Films with (11-20) faces: minimum direct gap, electron affinity and ionisation energy

For 10 films with (11-20) faces the minimum direct gap, electron affinity and ionisation energy were computed with HSE06, using VASP 6.6.1, and the results are listed below. For the structures themselves, a relaxation with PBEsol was done first, and these calculations start from it.

```
crystal,crystal structure,film,minimum direct gap (eV),electron affinity (eV),ionisation energy (eV)
Al2AsP(11-20),P3m1,7.9 Å,2.5,3.678,6.1
Pb3SeS2(11-20),P-3m1,8.4 Å,1.9,3.169,5.0
MgCdSeS(11-20),R3m,4.2 Å,3.6,3.255,6.9
KCaCO3F(11-20),P-6m2,12.7 Å,5.6,1.458,7.1
GaCuTeS(11-20),R3m,6.0 Å,1.2,4.472,5.6
ScGaHgO4(11-20),R3m,8.3 Å,3.0,4.161,7.0
Al2GaSb3(11-20),P3m1,4.4 Å,2.0,3.502,5.5
MgZnSe2(11-20),P3m1,6.1 Å,3.5,3.060,6.6
B2SbAs(11-20),R3m,8.9 Å,1.3,4.301,5.3
Si3Sn(11-20),P3m1,"6.0 Å, H-capped",3.1,2.767,5.5
```

Of all the entries, GaCuTeS(11-20) comes out with the largest electron affinity (4.472 eV) and KCaCO3F(11-20) with the smallest (1.458 eV). Crystals with a larger minimum direct gap tend to have a smaller electron affinity, though this is a tendency rather than a strict rule. An example that does not fit is ScGaHgO4(11-20) against Pb3SeS2(11-20): 3.0 eV against 1.9 eV in minimum direct gap, but 4.161 eV against 3.169 eV in electron affinity, so the electron affinity of ScGaHgO4(11-20) is larger. Likewise, MgCdSeS(11-20) has a larger minimum direct gap than Si3Sn(11-20) (3.6 eV and 3.1 eV), while the electron affinity of MgCdSeS(11-20), 3.255 eV, is larger than the 2.767 eV found for Si3Sn(11-20). The mean electron affinity is 4.045 eV for the 3 crystals that contain gallium and 3.098 eV for all the others.